## Crystals that contain rhenium: density and volume per atom

The rows hold 6 crystals that contain rhenium. Their density and volume per atom are calculated values, obtained with PBE+D3(BJ) in VASP 6.6.1. Mean atomic mass comes from the formula alone, not from the calculations.

| crystal | structure | mean atomic mass (u) | density (g/cm³) | volume per atom (Å³) |
|---|---|---|---|---|
| CsRe3 | Fm-3m | 172.9 | 16.4 | 17.53 |
| RbRe3 | Fm-3m | 161.0 | 16.0 | 16.73 |
| KRe3 | Fm-3m | 149.4 | 15.5 | 16.04 |
| ZnRe | WC type | 125.8 | 14.7 | 14.20 |
| GaReSi | P4/nmm | 94.7 | 11.6 | 13.55 |
| Re2P3 | P-3m1 | 93.1 | 10.9 | 14.22 |

- Where the mean atomic mass is higher, the volume per atom is mostly larger too.
- Compare ZnRe with Re2P3. The mean atomic mass is 125.8 u for ZnRe and 93.1 u for Re2P3. The volume per atom is 14.20 Å³ and 14.22 Å³. So ZnRe has the higher mean atomic mass and yet the smaller volume per atom.
- Replacing one element by the next in its group gives KRe3 16.04 Å³, RbRe3 16.73 Å³, CsRe3 17.53 Å³. The volume per atom increases each time.
- The largest volume per atom belongs to CsRe3 (17.53 Å³), and the smallest volume per atom to GaReSi (13.55 Å³).